We look at 16 films that contain zirconium in this table. The electron affinity and mean nearest-neighbour distance were calculated with PBE, using the unnamed code.

```
crystal,crystal structure,film,electron affinity (eV),mean nearest-neighbour distance (Å)
ZrGeO4(010),Cmmm,6.8 Å,5.607,1.926
ZrCdSeC(11-20),P3m1,8.0 Å,3.743,2.300
ZrTi3O8(100),Cmmm,9.9 Å,5.770,1.909
ZrHfO4(100),P2_1,15.3 Å,3.719,2.060
Zr2SeO3(010),–,"10 Å, Se at the surface",4.584,2.216
ZrGeTe4(110),Cmc2_1,3.9 Å,3.830,2.701
Sr2ZrHfO6(100),I4/m,5.8 Å,1.692,2.099
Zr3HfO8(010),Immm,6.9 Å,3.479,2.001
ZrTiN2O(010),Cc,10.8 Å,4.112,1.969
SrZrTiPbO6(100),I-4,8.6 Å,3.262,2.061
Sr2ZrSnO6(100),P4/mbm,5.8 Å,2.750,2.101
BaZrO3(100),I4/mcm,9.0 Å,2.221,2.161
ZrSO(100),P4/nmm,3.6 Å,4.364,2.263
ZrO2(010),Pca2_1,10.2 Å,3.773,2.070
Sr2ZrTiO6(100),I4/m,11.4 Å,3.054,2.057
Zr2SO3(010),–,"10 Å, S at the surface",4.695,2.183
```

The electron affinity spans a range from 1.692 eV for Sr2ZrHfO6(100) to 5.770 eV for ZrTi3O8(100). In this table, the electron affinity and the mean nearest-neighbour distance show no clear relation. The mean electron affinity is 2.689 eV for the 4 crystals that contain strontium. It is 4.158 eV for all the others. Here is a pair with almost the same electron affinity: ZrGeTe4(110) at 3.830 eV, ZrO2(010) at 3.773 eV. The mean nearest-neighbour distance tells them apart. It is 2.701 Å for ZrGeTe4(110) and 2.070 Å for ZrO2(010).